Using PBEsol+U as implemented in SIESTA, we computed the effective electron mass and band gap of 9 crystals that contain titanium, and the table shows them side by side. The atomic positions and cell shapes were taken from PBE relaxations done beforehand. Mean atomic masses are fixed by the formula alone and are not outputs of the calculations.

| crystal | electron mass (mₑ) | mean atomic mass (u) | band gap (eV) |
|---|---|---|---|
| NaZrTiBiO6 (Cm) | 1.732 | 47 | 3.268 |
| Ba3CaTi4O12 (Im-3m) | 0.628 | 42 | 2.051 |
| BaSrTi2O6 (P4/mmm) | 0.622 | 42 | 2.070 |
| ScTiTaO6 (P4_2nm) | 1.850 | 41 | 2.529 |
| LaTiAsO6 (P312) | 0.749 | 40 | 2.740 |
| BaCa3Ti4O12 (Im-3m) | 0.604 | 32 | 2.141 |
| ZrTi5N4O6 (Cm) | 1.610 | 30 | 2.166 |
| Ti2N2O (Cmc2_1) | 0.903 | 28 | 2.120 |
| Mg2TiSiO6 (R3) | 2.071 | 22 | 3.800 |

Where the effective electron mass is larger, the band gap is usually larger too. Ba3CaTi4O12 and BaCa3Ti4O12 do not fit the pattern. The effective electron mass of Ba3CaTi4O12, 0.628 mₑ, is larger than that of BaCa3Ti4O12, 0.604 mₑ, but its band gap is smaller: 2.051 eV versus 2.141 eV. The same holds for ZrTi5N4O6 compared with LaTiAsO6. Although ZrTi5N4O6 has a larger effective electron mass (1.610 mₑ versus 0.749 mₑ), its band gap of 2.166 eV is smaller than the value of 2.740 eV for LaTiAsO6. Splitting the table helps: the 3 entries that contain barium average 0.618 mₑ in effective electron mass, the remaining ones 1.486 mₑ. At the top stands Mg2TiSiO6, whose effective electron mass of 2.071 mₑ is the largest in the table. At the other end lies BaCa3Ti4O12, at 0.604 mₑ.

Some of the crystals in this list exist only on paper, and calculations of this kind do not reveal which of them can be made.